Worked example: surface energy, ionisation energy, electron affinity and band gap of films that contain palladium

The table below lists the surface energy, ionisation energy, electron affinity and band gap of 14 films that contain palladium, all calculated with PBE in VASP.

\begin{tabular}{lrrrrrr}
\hline
crystal & crystal structure & film & surface energy (J/m²) & ionisation energy (eV) & electron affinity (eV) & band gap (eV) \\
\hline
Cs2PdI2F4(100) & C2/m & 4.4 Å & 0.12 & 5.32 & 4.514 & 0.81 \\
PdPtTe2(11-20) & R3m & 4.0 Å & 0.44 & 5.20 & 4.955 & 0.25 \\
CdPdO2(110) & Pmna & 5.3 Å & 0.92 & 5.12 & 4.425 & 0.70 \\
PdSeS(100) & Pca2\_1 & 11.7 Å & 0.46 & 5.08 & 4.564 & 0.51 \\
PdTe2(001) & Pa-3 & 6.6 Å & 0.19 & 4.87 & 4.691 & 0.18 \\
Pd2TeSe3(100) & P2\_1 & 18.2 Å & 0.36 & 4.73 & 4.263 & 0.46 \\
TiPdSi2(010) & Pmc2\_1 & 4.8 Å & 1.17 & 4.68 & 4.450 & 0.23 \\
PdTeSe(11-20) & P3m1 & 3.9 Å & 0.35 & 4.47 & 4.060 & 0.41 \\
CePdBi(110) & half-Heusler & 4.9 Å & 0.82 & 3.19 & 2.988 & 0.20 \\
Rb2PdC2(11-20) & P-3m1 & 8.2 Å & 0.32 & 2.65 & 1.909 & 0.74 \\
Na2PdAs2(100) & Cmcm & 6.0 Å & 0.17 & 2.50 & 2.167 & 0.33 \\
Ba2PdO3(100) & Immm & 3.9 Å & 0.56 & 1.75 & 1.289 & 0.46 \\
Sr2PdO3(100) & Immm & 3.6 Å & 0.76 & 1.65 & 1.259 & 0.39 \\
Cs2PdC2(11-20) & P-3m1 & 5.7 Å & 0.14 & 1.54 & 0.714 & 0.83 \\
\hline
\end{tabular}

The electron affinity is largest for PdPtTe2(11-20) (4.955 eV) and smallest for Cs2PdC2(11-20) (0.714 eV). Crystals with a higher ionisation energy tend, on the whole, to have a larger electron affinity as well. Compare Cs2PdI2F4(100) with PdTe2(001). The ionisation energy of Cs2PdI2F4(100) is higher (5.32 eV against 4.87 eV), while its electron affinity is smaller (4.514 eV against 4.691 eV). The 4 crystals that contain tellurium have a mean electron affinity of 4.492 eV, while the others average 2.828 eV.